We calculated the elastic constant C12, elastic constant C13 and lattice parameter a of 6 crystals of the CdI2 type. The calculations used PET-OMat-S and were run in UPET 0.3.1.

```
crystal  C12 (GPa)  C13 (GPa)  a (Å)
NaGe2         32.9       14.1   4.09
LiAg2         49.1       32.2   2.92
LiCu2         72.4       42.1   2.57
Al2Cd         64.7       53.3   2.94
LiAu2        103.6       54.0   2.88
Co2Ag        117.3       75.1   2.66
```

In general, a larger lattice parameter a goes with a lower elastic constant C12. Al2Cd and LiAg2 break the tendency. With 2.94 Å, Al2Cd has a larger lattice parameter a than LiAg2, which has 2.92 Å. Yet the elastic constant C12 of Al2Cd, 64.7 GPa, is higher than that of LiAg2, 49.1 GPa. Compare LiAg2 (lattice parameter a 2.92 Å, elastic constant C12 49.1 GPa) with LiAu2 (lattice parameter a 2.88 Å, elastic constant C12 103.6 GPa). The lattice parameters a nearly match, the elastic constants C12 do not.